# Crystals with the rock-salt structure: band gap, lattice parameter a and formation energy

We calculate the band gap, lattice parameter a and formation energy of 10 crystals with the rock-salt structure with PBE+D4, using CP2K, and collect the results below. The mean atomic mass does not come from the calculations. It follows directly from the formula.

| crystal | band gap (eV) | a (Å) | formation energy (eV/atom) | mean atomic mass (u) |
|---|---|---|---|---|
| AgI | 0.608 | 6.058 | -0.45 | 117.39 |
| AgBr | 0.623 | 5.742 | -0.50 | 93.89 |
| AgCl | 0.884 | 5.542 | -0.53 | 71.66 |
| InN | 0.000 | 4.688 | 0.13 | 64.41 |
| AgF | 0.000 | 4.960 | -0.91 | 63.43 |
| RbCl | 4.888 | 6.646 | -2.08 | 60.46 |
| NaCl | 4.976 | 5.667 | -1.94 | 29.22 |
| LiCl | 6.463 | 5.082 | -1.99 | 21.20 |
| NaF | 6.082 | 4.698 | -2.75 | 20.99 |
| LiH | 3.138 | 3.990 | -0.49 | 3.97 |

A higher formation energy usually goes with a smaller band gap in this set. Compare LiH and AgF. The formation energy of LiH is higher, -0.49 eV/atom against -0.91 eV/atom, yet its band gap of 3.138 eV is larger than the 0.000 eV of AgF. Along AgF 0.000 eV, AgCl 0.884 eV, AgBr 0.623 eV, AgI 0.608 eV, where only one element moves down its group, the band gap neither rises nor falls all the way. Crystals that contain silver, 4 in all, average 0.529 eV in band gap, against 4.258 eV for the remainder.